### Calculated values of volume per atom and density of states near the Fermi level for crystals of space group P-3m1

Using the unnamed code, we computed the volume per atom and density of states near the Fermi level of 17 crystals of space group P-3m1 at the r2SCAN level. The results are listed in the table. Unlike the other columns, the mean atomic mass does not result from the calculations and is obtained from the formula alone.

| crystal | volume per atom (Å³) | mean atomic mass (u) | DOS within 0.2 eV of the Fermi level (states/eV per atom) |
|---|---|---|---|
| Ti2Nb4C3 | 13.752 | 56 | 0.818 |
| Zr2Nb4C3 | 14.996 | 66 | 0.766 |
| LaAl2As2 | 22.679 | 69 | 0.578 |
| AlNi2 | 11.217 | 48 | 0.561 |
| LiTiS2 | 15.871 | 30 | 0.535 |
| AuPtSn2 | 21.483 | 157 | 0.410 |
| TiMoC2 | 10.666 | 42 | 0.403 |
| ZrTaN2 | 11.591 | 75 | 0.402 |
| NbMoN2 | 10.380 | 54 | 0.397 |
| Ti3Al2Mo | 15.937 | 49 | 0.395 |
| Cu2Sn3 | 21.082 | 97 | 0.381 |
| Ag2GePbO4 | 15.248 | 70 | 0.368 |
| LiTiO2 | 9.167 | 22 | 0.356 |
| TiAlWC | 13.415 | 68 | 0.322 |
| HfCu2GeO4 | 13.559 | 55 | 0.260 |
| Na2MnN2 | 13.939 | 26 | 0.256 |
| CuAuPd2Sn2 | 17.136 | 118 | 0.251 |

The volume per atom and the density of states near the Fermi level vary largely independently of one another in the present data. Although the volume per atom is almost identical for Ti2Nb4C3 (13.752 Å³) and HfCu2GeO4 (13.559 Å³), the density of states near the Fermi level differs markedly, at 0.818 states/eV per atom and 0.260 states/eV per atom, respectively. The mean density of states near the Fermi level is 0.660 states/eV per atom among the 3 crystals that contain niobium and 0.391 states/eV per atom among the remaining ones.

Whether all of these crystals can actually be made is not something these calculations can show, and some are known only on paper.